The transverse speed of sound and minimum optical phonon frequency of crystals of two elements

We report the calculated transverse speed of sound and minimum optical phonon frequency of 19 crystals of two elements. All values come from PBEsol runs in VASP.

| crystal | structure | transverse speed of sound (km/s) | min. optical phonon at Γ (cm⁻¹) |
|---|---|---|---|
| ScAl3 | Cu3Au type | 4.9 | 240.66 |
| Rh2O3 | R-3c | 3.6 | 200.65 |
| NiRu3 | Pmm2 | 3.6 | 140.41 |
| TiIr7 | Fm-3m | 3.4 | 103.69 |
| NbMo2 | P4/mmm | 3.2 | 96.43 |
| Rh2P | antifluorite | 3.2 | 251.74 |
| ThAl2 | P6/mmm | 3.0 | 149.71 |
| Ta2Si | I4/mcm | 2.9 | 109.57 |
| NbPt | Pmma | 2.8 | 90.93 |
| ZrNi3 | Cu3Au type | 2.8 | 158.38 |
| CoPt | P4/mmm | 2.8 | 162.35 |
| PtRe | Pmma | 2.6 | 78.67 |
| NiSe2 | Pa-3 | 2.6 | 96.57 |
| AgMo3 | Cmmm | 2.2 | 23.68 |
| Ag2Mo | Immm | 1.9 | 90.40 |
| Ti3W5 | R32 | 1.9 | 92.57 |
| Pt3Pb | Cu3Au type | 1.6 | 84.92 |
| Al3Sn | Cmmm | 1.6 | 43.38 |
| Pt3N | P6_322 | 1.2 | 52.07 |

A higher transverse speed of sound mostly goes with a higher minimum optical phonon frequency. TiIr7 departs from this trend: its transverse speed of sound of 3.4 km/s exceeds the 2.8 km/s of CoPt, yet its minimum optical phonon frequency of 103.69 cm⁻¹ is lower than the 162.35 cm⁻¹ of CoPt. The 3 crystals that contain molybdenum have a mean minimum optical phonon frequency of 70.17 cm⁻¹, the others one of 128.52 cm⁻¹. With 251.74 cm⁻¹, Rh2P shows the highest minimum optical phonon frequency. AgMo3 shows the lowest, with 23.68 cm⁻¹.